Calculated densities of states near the Fermi level of crystals of space group R3m

The table below gives the densities of states near the Fermi level of 13 crystals of space group R3m, which I calculated with r2SCAN+rVV10 in VASP. Structural relaxation was done separately, with PBEsol, before these runs. Unlike the other columns, the mean atomic mass is fixed by the formula. Whether all of these crystals can be made is not something these calculations show. Some of them exist only on paper.

| crystal | mean atomic mass (u) | DOS within 0.2 eV of the Fermi level (states/eV per atom) |
|---|---|---|
| Ga4SiPb | 86 | 0.39 |
| NbSiC2 | 36 | 0.43 |
| CoNi2Ru | 69 | 1.13 |
| TiVCN | 31 | 0.40 |
| ZnNiTe2 | 95 | 0.75 |
| Si4Ge2SnC3 | 41 | 0.14 |
| Al4SiPb | 57 | 0.38 |
| Hg2TeS | 140 | 0.05 |
| YAsTeSe | 93 | 0.34 |
| Li2Cd2PN | 47 | 0.03 |
| Ni2CuRu | 71 | 1.07 |
| Cd2Sn2C3 | 71 | 0.20 |
| In4SiPb | 116 | 0.38 |

I see no clear relation between mean atomic mass and density of states near the Fermi level in this table. Taking only the 3 crystals that contain nickel, the mean density of states near the Fermi level is 0.98 states/eV per atom, compared with 0.27 states/eV per atom for all other entries.